Films that contain gallium: work function and mean nearest-neighbour distance

The data set covers 14 films that contain gallium. Their work function and mean nearest-neighbour distance are computed values, from PBEsol calculations run in the unnamed plane-wave code.

| crystal | crystal structure | film | work function (eV) | mean nearest-neighbour distance (Å) |
|---|---|---|---|---|
| Ti6Al5Ga(001) | C2/m | 17.8 Å | 4.1 | 2.7705 |
| ScZrGa2Ge2(010) | Amm2 | 5.8 Å | 3.9 | 2.7648 |
| ThGaRh(10-10) | P-62m | 18.4 Å | 3.0 | 2.7315 |
| Al2GaSb3(11-20) | P3m1 | 6.5 Å | 4.8 | 2.6539 |
| NaLiGa8(010) | C2/m | 8.4 Å | 3.9 | 2.6340 |
| EuAl2GaAs(11-20) | P3m1 | 8.5 Å | 3.6 | 2.6172 |
| Ga3Pt2(0001) | P-3m1 | 5.3 Å | 4.6 | 2.5786 |
| Ga5Pt6Ge(110) | – | 10 Å, Ge at the surface | 4.9 | 2.5218 |
| Al4GaCo5(110) | P4/mmm | 4.0 Å | 4.7 | 2.4569 |
| AlGaNi4Re2(100) | C2/m | 3.5 Å | 4.8 | 2.3668 |
| ZnGa2Ni(10-10) | P-3m1 | 13.3 Å | 4.3 | 2.3655 |
| GaNiPdAs(100) | Pmn2_1 | 7.0 Å | 4.8 | 2.3609 |
| AlGa2BN4(110) | – | 8 Å, B at the surface | 5.1 | 1.8667 |
| MgGa2SiN4(100) | I-42m | 4.5 Å | 5.7 | 1.8118 |

In most cases, the entries with a larger work function are those with a smaller mean nearest-neighbour distance. One counter-example is Al2GaSb3(11-20), whose work function of 4.8 eV is larger than the 4.3 eV of ZnGa2Ni(10-10). Even so, its mean nearest-neighbour distance is larger, at 2.6539 Å compared with 2.3655 Å. Of the crystals listed, ThGaRh(10-10) has the smallest work function (3.0 eV) and MgGa2SiN4(100) the largest (5.7 eV).